Calculated elastic constant C13, elastic constant C44, bulk modulus and mean nearest-neighbour distance of crystals of two elements

Data: elastic constant C13, elastic constant C44, bulk modulus and mean nearest-neighbour distance of 6 crystals of two elements, each value calculated in VASP 6.6.1 with PBEsol.

| crystal | structure | C13 (GPa) | C44 (GPa) | bulk modulus (GPa) | mean nearest-neighbour distance (Å) |
|---|---|---|---|---|---|
| Pt3N | P6_322 | 247 | 40 | 262.43 | 2.1143 |
| HfPt2 | I4/mmm | 169 | 77 | 218.26 | 2.7701 |
| CoCu | P4/nmm | 168 | 119 | 190.45 | 2.4292 |
| Al2Pt | P4/mmm | 125 | 57 | 134.17 | 2.5683 |
| HgTe | wurtzite | 27 | 11 | 41.50 | 2.8215 |
| MgTe | wurtzite | 26 | 10 | 36.49 | 2.7878 |

In most cases, a crystal whose mean nearest-neighbour distance is larger has a lower elastic constant C13. HfPt2 and CoCu run against this tendency. HfPt2 has the larger mean nearest-neighbour distance, 2.7701 Å against 2.4292 Å, but its elastic constant C13, 169 GPa, is higher than the 168 GPa of CoCu. For HfPt2, the mean nearest-neighbour distance is 2.7701 Å and the elastic constant C13 is 169 GPa. For MgTe, these are 2.7878 Å and 26 GPa. The mean nearest-neighbour distance is nearly the same, the elastic constant C13 clearly is not. In the table, HgTe has the largest mean nearest-neighbour distance, at 2.8215 Å, and Pt3N has the smallest mean nearest-neighbour distance, at 2.1143 Å.